## Calculated outward shift of the neighbours, maximum shift of a host atom and defect formation energy for point defects in crystals that contain zinc

Calculations with MACE-MPA-0 in MACE 0.3.16 gave the outward shift of the neighbours, maximum shift of a host atom and defect formation energy listed here. The table holds 9 point defects in crystals that contain zinc.

| crystal | crystal structure | defect | mean outward shift of neighbours (Å) | max. shift of a host atom (Å) | defect formation energy (eV) |
|---|---|---|---|---|---|
| Zn2CdTe3 | Cm | Zn-on-Cd antisite (site 1 of 2), cell of 36 atoms | −0.14 | 0.17 | −0.078 |
| MgZn2Te3 | Pmm2 | Zn vacancy (site 2 of 3), cell of 23 atoms | −0.12 | 0.18 | 2.040 |
| Cu2ZnSnSe4 | I-42m | Cu vacancy, cell of 31 atoms | −0.09 | 0.09 | 0.393 |
| Zn3Hg2Se3S2 | R3m | Se vacancy (next to 1 Hg and 3 Zn), cell of 29 atoms | −0.06 | 1.54 | 2.261 |
| MgZn3S4 | P3m1 | Mg vacancy, cell of 31 atoms | −0.04 | 0.07 | 5.006 |
| Zn2SeS | P3m1 | Zn vacancy (site 4 of 6), cell of 47 atoms | −0.02 | 0.09 | 2.901 |
| MgZnSi2O6 | R3 | Zn-on-Mg antisite, cell of 40 atoms | 0.02 | 0.03 | 3.052 |
| MgZnO2 | R-3m | Zn-on-Mg antisite, cell of 28 atoms | 0.03 | 0.03 | 2.799 |
| MgZn2CdO4 | Pm | Cd-on-Mg antisite, cell of 32 atoms | 0.20 | 0.22 | 3.229 |

The largest outward shift of the neighbours in the table belongs to the Cd-on-Mg antisite in MgZn2CdO4. The smallest belongs to the Zn-on-Cd antisite in Zn2CdTe3. Outward shift of the neighbours and defect formation energy tend to go together. Where the outward shift of the neighbours is larger, the defect formation energy is usually higher too.

Compare the Zn-on-Mg antisite in MgZnO2 with the Mg vacancy in MgZn3S4. The Zn-on-Mg antisite in MgZnO2 has the larger outward shift of the neighbours: 0.03 Å against −0.04 Å. Its defect formation energy is lower, though: 2.799 eV against 5.006 eV. Group the crystals. 3 of them contain oxygen, with a mean outward shift of the neighbours of 0.08 Å. The others give a mean of −0.08 Å.